The following table gives mean nearest-neighbour distance and surface energy for 9 films that contain antimony. Each value is a calculated one. The method is PET-OMat-S, and the program is UPET 0.3.1.

```
crystal,crystal structure,film,mean nearest-neighbour distance (Å),surface energy (J/m²)
NaSbO3(100),Pnma,11.0 Å,2.035,1.077
NiSb(11-20),NiAs type,7.8 Å,2.533,0.944
Ga5Sb2As2P(11-20),R3m,8.2 Å,2.484,0.442
AlIn2Sb3(11-20),P3m1,6.8 Å,2.777,0.400
Al2In3SbAs4(11-20),R3m,4.3 Å,2.538,0.373
GaInSbAs(11-20),R3m,6.6 Å,2.605,0.341
CdSb4(001),P2_1/c,18.1 Å,2.859,0.294
GaSb(001),Pa-3,3.8 Å,2.648,0.259
InSbTe3(010),Cc,8.2 Å,2.804,0.103
```

NaSbO3(100) has the highest surface energy in the table, 1.077 J/m². InSbTe3(010) has the lowest, 0.103 J/m². There is an inverse trend between the surface energy and the mean nearest-neighbour distance. Crystals with a higher surface energy mostly show a smaller mean nearest-neighbour distance. AlIn2Sb3(11-20) and GaInSbAs(11-20) break the pattern. The surface energy is 0.400 J/m² for AlIn2Sb3(11-20) and 0.341 J/m² for GaInSbAs(11-20). The mean nearest-neighbour distance is 2.777 Å for AlIn2Sb3(11-20) and 2.605 Å for GaInSbAs(11-20), so that of AlIn2Sb3(11-20) is larger. We can split the table in two. The 4 crystals that contain indium average 0.304 J/m² in surface energy. The others average 0.603 J/m².